Calculations with SIESTA 5.4.2 at the vdW-DF-cx level yielded the band gaps reported below for 16 crystals of space group P4/mmm that contain oxygen. All calculations were carried out on structures that had been relaxed beforehand using PBEsol. The column of mean atomic masses is derived from the formulas and is not a result of the calculations.

```
crystal	mean atomic mass (u)	band gap (eV)
Ba2ZrNbO6	55	0.000
KLaNb2O6	46	0.000
Sr2HfNbO6	54	0.000
KLaRu2O6	48	0.000
HfNbPb2O6	78	0.000
SrTi3O6	33	0.000
Ba2ScNbO6	51	0.436
ScNbPb2O6	65	1.351
Ca2ScNbO6	31	1.362
BaCaTi2O6	37	1.810
Sr2TiSnO6	44	1.943
Sr2HfSnO6	57	2.582
SrZr2SnO6	48	2.861
BaCaZr2O6	46	3.178
Sr2ZrHfO6	54	3.399
Sr2ZrSnO6	48	3.555
```

No systematic connection between the band gap and the mean atomic mass is apparent in these data. In the series Sr2TiSnO6 1.943 eV, Sr2ZrSnO6 3.555 eV, Sr2HfSnO6 2.582 eV, in which a single element is replaced by the next one down its group, the band gap does not change monotonically. A mean band gap of 2.735 eV is found for the 4 crystals that contain tin, against 0.961 eV for the remaining crystals. Although ScNbPb2O6 and Ca2ScNbO6 have nearly the same band gap (1.351 eV and 1.362 eV), their mean atomic masses differ clearly, at 65 u and 31 u.